# Maximum atomic spin moment, density and mean nearest-neighbour distance of crystals that contain iridium

We use VASP with PBE to calculate the maximum atomic spin moment, density and mean nearest-neighbour distance of 12 crystals that contain iridium. The table shows the results. We obtain the mean atomic mass from the formula, not from the calculations. PBE usually gives volumes slightly larger than measured, and so densities slightly too low.

\begin{tabular}{lrrrr}
\hline
crystal & max. spin moment of an atom (μB) & density (g/cm³) & mean nearest-neighbour distance (Å) & mean atomic mass (u) \\
\hline
IrSnO4 (Cmmm) & 0.32 & 8.715 & 2.0253 & 62.5 \\
Na4IrO4 (I4/m) & 1.63 & 4.605 & 2.1009 & 38.7 \\
Ba2SrIrO6 (Fm-3m) & 1.50 & 6.632 & 2.2168 & 65.0 \\
Co5Ir (Amm2) & 1.77 & 11.640 & 2.4880 & 81.1 \\
NiIr (Pmmm) & 0.27 & 16.156 & 2.4974 & 125.5 \\
Al3CoNiIr (P3m1) & 0.59 & 8.545 & 2.5106 & 65.1 \\
Co7Ir3 (P3m1) & 1.75 & 13.335 & 2.5181 & 98.9 \\
CoIrW5Mo (Pmm2) & 0.87 & 17.123 & 2.5400 & 158.3 \\
MnNi5Ir6 (P4/mmm) & 1.19 & 16.255 & 2.5969 & 125.1 \\
NiIr (Imma) & 0.26 & 16.154 & 2.5999 & 125.5 \\
Fe5Rh4Ir (P4/m) & 3.19 & 10.761 & 2.6020 & 88.3 \\
FePt2Ir (Heusler) & 3.00 & 17.764 & 2.6859 & 159.6 \\
\hline
\end{tabular}

As a rule, the table shows a higher mean atomic mass for crystals whose density is higher. Compared with NiIr (Imma), MnNi5Ir6 goes against the trend. It has a higher density, 16.255 g/cm³ instead of 16.154 g/cm³, and still its mean atomic mass of 125.1 u is lower than the 125.5 u of NiIr (Imma).

The density follows from two numbers: the mean atomic mass and the volume per atom. Mass in u over volume in Å³, times 1.6605, yields g/cm³. For the density, we find a mean of 6.651 g/cm³ among the 3 crystals that contain oxygen and a mean of 14.193 g/cm³ among the others. FePt2Ir has the highest density in the table (17.764 g/cm³), and Na4IrO4 has the lowest density (4.605 g/cm³).